**Crystals that contain lithium: volume per atom and formation energy**

We calculated volume per atom and formation energy for 12 crystals that contain lithium with MACE-MPA-0, using MACE 0.3.16, and put the results in the table below. The mean atomic mass is fixed by the formula alone and isn't an output of the calculations.

| crystal | mean atomic mass (u) | volume per atom (Å³) | formation energy (eV/atom) |
|---|---|---|---|
| LiBi2 (Cmcm) | 141.6 | 28.06 | −0.196 |
| LiTi2O4 (Imm2) | 23.8 | 10.31 | −2.954 |
| Li2O (Pn-3m) | 10.0 | 12.71 | −1.606 |
| LiFeAs (P4/nmm) | 45.9 | 14.35 | −0.447 |
| Li2SO (P6_3mc) | 15.5 | 12.56 | −1.220 |
| Li3TaTe2Se2 (F-43m) | 76.9 | 33.58 | −0.889 |
| Li12BiSb3 (Pm-3m) | 41.1 | 17.96 | −0.610 |
| Li2NbCuO4 (P-6m2) | 29.3 | 11.75 | −1.791 |
| Li2AlGaO4 (C222_1) | 21.8 | 11.32 | −2.511 |
| SrLi2Nb2O7 (I4/mmm) | 33.3 | 12.44 | −2.766 |
| KLi2CuO2 (I4mm) | 24.8 | 13.56 | −1.399 |
| CaLi4CdSn2 (R-3m) | 52.2 | 20.63 | −0.401 |

Li3TaTe2Se2 has the largest volume per atom here, 33.58 Å³. At the other end is LiTi2O4, with 10.31 Å³. In most cases, a crystal with a larger volume per atom also has a higher formation energy. It doesn't hold for Li3TaTe2Se2 compared with LiFeAs. Its volume per atom is larger (33.58 Å³ against 14.35 Å³), yet its formation energy, at −0.889 eV/atom, is lower than that of LiFeAs, at −0.447 eV/atom. These calculations don't show which of the crystals can be made. A few of them are known only on paper.